### Calculated mean nearest-neighbour distance, degree of spin polarisation near the Fermi level and density of states near the Fermi level for crystals of space group P4/mmm that contain nitrogen

For 14 crystals of space group P4/mmm that contain nitrogen, we calculated the mean nearest-neighbour distance, degree of spin polarisation near the Fermi level and density of states near the Fermi level with PBE in VASP 6.6.1, and the results are collected below. No calculation is needed for the mean atomic mass, which is fixed by the chemical formula.

| crystal | mean nearest-neighbour distance (Å) | degree of spin polarisation (%) | mean atomic mass (u) | DOS within 0.2 eV of the Fermi level (states/eV per atom) |
|---|---|---|---|---|
| TiCrCN | 2.080 | 54 | 31 | 0.6 |
| V2SiN | 2.260 | 13 | 36 | 0.9 |
| NbCr3N4 | 2.072 | 37 | 38 | 0.5 |
| Cd2Fe6CN | 2.111 | 62 | 59 | 1.0 |
| Mn6Zn2BN | 2.082 | 33 | 49 | 0.6 |
| Mn6Ga2CN | 2.045 | 36 | 50 | 0.8 |
| Mn2GaCoN | 2.039 | 2 | 51 | 0.9 |
| Fe2Co2N | 2.021 | 47 | 49 | 0.9 |
| Mg2Mn2N | 2.169 | 20 | 34 | 0.6 |
| HfVCN | 2.159 | 11 | 64 | 0.7 |
| Cr6PdRuN2 | 2.070 | 19 | 55 | 1.1 |
| SrFeC2N | 2.084 | 49 | 36 | 0.8 |
| FeNiN | 1.902 | 14 | 43 | 0.8 |
| CrInCN | 2.253 | 52 | 48 | 0.5 |

Set against each other, the mean atomic mass and the degree of spin polarisation near the Fermi level of these crystals show no clear connection. The mean degree of spin polarisation near the Fermi level is 44 % for the 6 crystals that contain carbon and 23 % for all the others.